### Computed lattice parameter c, density, volume per atom and band gap of some crystals of space group P222_1

For 7 crystals of space group P222_1, the following table gives the lattice parameter c, density, volume per atom and band gap. All values were calculated with r2SCAN, using the unnamed code. It should be borne in mind that such calculations say nothing about whether each of these crystals can be prepared. Some are known only on paper.

| crystal | c (Å) | density (g/cm³) | volume per atom (Å³) | band gap (eV) |
|---|---|---|---|---|
| GaInSbAs | 6.101 | 5.5 | 28.680 | 0.00 |
| AlGaSbN | 4.958 | 5.3 | 18.313 | 0.00 |
| AlGaAsN | 5.064 | 4.8 | 16.050 | 0.00 |
| AlGaPN | 4.969 | 3.9 | 15.135 | 0.00 |
| GaInAg2Se4 | 6.056 | 5.6 | 26.464 | 0.61 |
| AlGaSbP | 5.801 | 4.2 | 24.494 | 0.75 |
| AlInAg2Te4 | 6.438 | 5.6 | 32.398 | 1.04 |

Crystals with a larger lattice parameter c mostly have a larger volume per atom as well. Compare AlGaAsN with AlGaSbN. The lattice parameter c of AlGaAsN is 5.064 Å, that of AlGaSbN 4.958 Å, and yet the volume per atom of AlGaAsN (16.050 Å³) is smaller than that of AlGaSbN (18.313 Å³). The series AlGaPN 4.969 Å, AlGaAsN 5.064 Å, AlGaSbN 4.958 Å differs in a single element, taken from further down the same group each time, yet the lattice parameter c does not follow a steady trend along it.